The table below gives the density and volume per atom of 12 crystals that contain nitrogen, calculated with PBE in VASP 6.6.1. The mean atomic mass follows from the formula alone and was not calculated.

\begin{tabular}{lrrrr}
\hline
crystal & structure & density (g/cm³) & volume per atom (Å³) & mean atomic mass (u) \\
\hline
Be6N & P4mm & 1.4 & 11.5 & 9.7 \\
Mg3TiN3 & P6\_3/m & 2.8 & 13.6 & 23.3 \\
MgTiN & P-6m2 & 3.5 & 13.6 & 28.7 \\
GaAlN2 & Pna2\_1 & 4.6 & 11.2 & 31.2 \\
CaNiN2 & Pmmn & 4.3 & 12.2 & 31.7 \\
Ga2PN & I4/mmm & 5.5 & 13.8 & 46.1 \\
Ca5SnN & P3m1 & 2.6 & 30.4 & 47.6 \\
Ga4P3N & P-43m & 4.4 & 18.3 & 48.2 \\
YTl2OsC6N6 & Fm-3m & 4.1 & 21.4 & 52.8 \\
Lu2Sc3N & P-6m2 & 6.3 & 22.0 & 83.1 \\
Hf2N & rutile & 13.1 & 15.7 & 123.7 \\
Ta3WN2 & P6/mmm & 13.5 & 15.5 & 125.8 \\
\hline
\end{tabular}

There is a general tendency for the mean atomic mass to be higher where the density is higher. This does not hold for GaAlN2 and Ca5SnN. The density of GaAlN2 is higher, at 4.6 g/cm³ against 2.6 g/cm³, but its mean atomic mass is lower, at 31.2 u against 47.6 u. Density is the mean atomic mass over the volume per atom. For Ca5SnN the mean atomic mass is the larger, but so is the volume per atom, 30.4 Å³ against 11.2 Å³ for GaAlN2, and the volume wins. That is why Ca5SnN is the less dense crystal. The density ranges from 1.4 g/cm³ for Be6N to 13.5 g/cm³ for Ta3WN2.